**Computed lattice parameter a and elastic constant C12 for crystals of space group P-43m that contain arsenic**

All values below are calculated results, not measurements: lattice parameter a and elastic constant C12 of 6 crystals of space group P-43m that contain arsenic, obtained with PBE using VASP.

| crystal | a (Å) | C12 (GPa) |
|---|---|---|
| Si3As4 | 5.37 | 38 |
| Ge3As4 | 5.52 | 33 |
| Sn3As4 | 5.87 | 26 |
| In4AsN3 | 5.33 | 76 |
| Ga3BAs4 | 5.52 | 48 |
| In4SbAs3 | 6.30 | 35 |

- Of all entries, In4AsN3 has the highest elastic constant C12, at 76 GPa. Sn3As4 has the lowest, at 26 GPa.
- In most cases, the crystal with the higher elastic constant C12 has the smaller lattice parameter a.
- Ga3BAs4 goes against this: its elastic constant C12 is higher than that of Si3As4 (48 GPa against 38 GPa), yet its lattice parameter a is larger (5.52 Å against 5.37 Å).
- Elastic constant C12 decreases steadily down the group: Si3As4 38 GPa, Ge3As4 33 GPa, Sn3As4 26 GPa.